Maximum gap near the Fermi level and distance to the site's neighbours across antimony-doped crystals

We calculated the maximum gap near the Fermi level and distance to the site's neighbours for 13 antimony-doped crystals, using PBEsol in VASP 6.6.1, and collected the results in the table that follows.

| crystal | crystal structure | defect | max. gap near the Fermi level (eV) | mean distance to neighbours (Å) |
|---|---|---|---|---|
| Sr4As2O | I4/mmm | Sb-doped, cell of 35 atoms | 1.081 | 3.4219 |
| ZrSeS | – | Sb-doped, sheet, cell of 36 atoms | 0.225 | 2.8926 |
| Zn4CdSe4S | R3m | Sb-doped, cell of 30 atoms | 0.771 | 2.8022 |
| Li2GePbSe4 | I-4 | Sb-doped, cell of 32 atoms | 0.405 | 2.7856 |
| MgCdTe2 | P3m1 | Sb-doped, +1.6% biaxial strain in the (0001) plane, cell of 36 atoms | 1.067 | 2.7757 |
| Ga4As3P | P-43m | Sb-doped, cell of 32 atoms | 0.591 | 2.5975 |
| Al5AsP4 | I-4m2 | Sb-doped, cell of 30 atoms | 1.264 | 2.5954 |
| Au3AsS3 | R3c | Sb-doped, cell of 28 atoms | 1.131 | 2.5553 |
| ZrTi2Pb3O9 | Pmm2 | Sb-doped, cell of 30 atoms | 2.223 | 2.5458 |
| HfSnS4 | P2_1 | Sb-doped, cell of 24 atoms | 0.236 | 2.5404 |
| ZnS | zinc blende | Sb-doped, cell of 32 atoms | 1.429 | 2.5263 |
| SiC | wurtzite | Sb-doped, cell of 48 atoms | 1.581 | 2.3538 |
| MgTiO3 | R3c | Sb-doped, cell of 40 atoms | 2.777 | 2.0213 |

If you run down the column, Sb-doped MgTiO3 has the largest maximum gap near the Fermi level at 2.777 eV, and Sb-doped ZrSeS has the smallest at 0.225 eV. If you sort by distance to the site's neighbours, the maximum gaps near the Fermi level tend to drop as you go, so a larger distance to the site's neighbours mostly goes with a smaller maximum gap near the Fermi level. Compare Sb-doped Sr4As2O with Sb-doped HfSnS4. The distance to the site's neighbours is larger for Sb-doped Sr4As2O (3.4219 Å against 2.5404 Å), but the maximum gap near the Fermi level of Sb-doped Sr4As2O is larger (1.081 eV against 0.236 eV). The mean maximum gap near the Fermi level is 2.027 eV for the 3 crystals that contain oxygen and 0.870 eV for all the rest.